## The minimum direct gaps of crystals that contain lead compared

For this exercise we take 8 crystals that contain lead and tabulate their minimum direct gaps, values that were calculated with PBE using CP2K. We start from structures that had already been relaxed with r2SCAN. The mean atomic mass is simply obtained from the formula of each crystal, not from the calculations.

```
crystal      structure  minimum direct gap (eV)  mean atomic mass (u)
HfTiPb2O6         P4mm                     2.79                 73.68
ScTaPb2O6       P4/mmm                     2.12                 73.63
ScTaPb2O6         Pmm2                     2.74                 73.63
Ba2ZrPbO6        Fm-3m                     2.36                 66.91
La2TiPbO6          R-3                     2.16                 62.89
BaZr2PbO6        I-42m                     3.49                 62.30
SrZr2PbO6       P4/mmm                     3.21                 57.33
Ba4Ti5PbO15     P4/mmm                     1.96                 49.43
```

Of all the crystals in the table, BaZr2PbO6 has the largest minimum direct gap, 3.49 eV, and Ba4Ti5PbO15 the smallest, 1.96 eV. Sorting the crystals by mean atomic mass leaves the minimum direct gap scattered, so within this table the two are not clearly related. Although the mean atomic mass of HfTiPb2O6 (73.68 u) is close to that of ScTaPb2O6 (P4/mmm) (73.63 u), the two crystals differ clearly in minimum direct gap, with 2.79 eV and 2.12 eV.

We should add that calculations like these do not establish that all of the crystals can be made. Some of them exist only on paper.